**Crystals of three elements: volume per atom, density and formation energy**

I calculated the volume per atom, density and formation energy of 9 crystals of three elements with MACE-MPA-0+D3(BJ), using MACE, and collected the results in the table below. Note on the mean atomic mass: it is derived from the formula, not from the calculations.

```
crystal,structure,volume per atom (Å³),density (g/cm³),formation energy (eV/atom),mean atomic mass (u)
CsICl2,R-3m,35.71,3.8,-1.45,83
NaLiS2,P-6m2,18.42,2.1,-0.98,24
TaNO,C2/m,13.68,8.5,-2.04,70
CaTiO3,R-3,12.13,3.7,-3.35,27
Al3PN2,Imm2,12.90,3.0,-1.09,23
AlIn2Se3,P1,28.54,4.8,-0.56,82
Cs5SeCl3,P-62m,55.15,2.8,-1.55,94
ZrTiO4,I4_1/a,11.00,5.1,-3.39,34
LaGaO3,Imma,11.90,7.2,-2.95,51
```

On the whole, a larger volume per atom goes with a higher formation energy in this table. This does not hold for Cs5SeCl3 and NaLiS2: Cs5SeCl3 has the larger volume per atom of the two, 55.15 Å³ against 18.42 Å³, and still the lower formation energy, -1.55 eV/atom against -0.98 eV/atom. In this table Cs5SeCl3 reaches the largest volume per atom, 55.15 Å³, while ZrTiO4 has the smallest volume per atom, 11.00 Å³.